Films with (001) faces and their density of states near the Fermi level and maximum atomic spin moment

Each row of the table is one of 11 films with (001) faces. The columns give the density of states near the Fermi level and maximum atomic spin moment. These are results of PBE calculations in GPAW.

| crystal | crystal structure | film | DOS within 0.2 eV of the Fermi level (states/eV per atom) | max. spin moment of an atom (μB) |
|---|---|---|---|---|
| Ni3Pd2(001) | C2/m | 16.4 Å | 1.565 | 0.9 |
| InNi2(001) | – | 7 Å, Ni at the surface | 1.023 | 0.2 |
| Co5Ni2(001) | – | 12 Å, Ni at the surface | 1.267 | 1.8 |
| Ti4Si3Sn(001) | – | 10 Å, Sn at the surface | 0.577 | 0.4 |
| Fe2NiW2(001) | – | 7 Å, W at the surface | 1.481 | 1.8 |
| CoNiPt(001) | P2/m | 12.8 Å | 1.239 | 1.9 |
| VO2(001) | rutile | 7.1 Å | 0.450 | 1.0 |
| Fe2Ni2Pd(001) | – | 13 Å, Pd at the surface | 0.917 | 2.8 |
| Fe2Ni(001) | I4/mmm | 11.1 Å | 0.941 | 2.8 |
| CoNiH2(001) | – | 7 Å, Co at the surface | 0.863 | 1.4 |
| Co(001) | fcc | 19.4 Å | 1.155 | 1.9 |

3 crystals in the table contain iron. Their mean maximum atomic spin moment is 2.5 μB. The mean for the others is 1.2 μB. In this table the density of states near the Fermi level and the maximum atomic spin moment show no clear relation.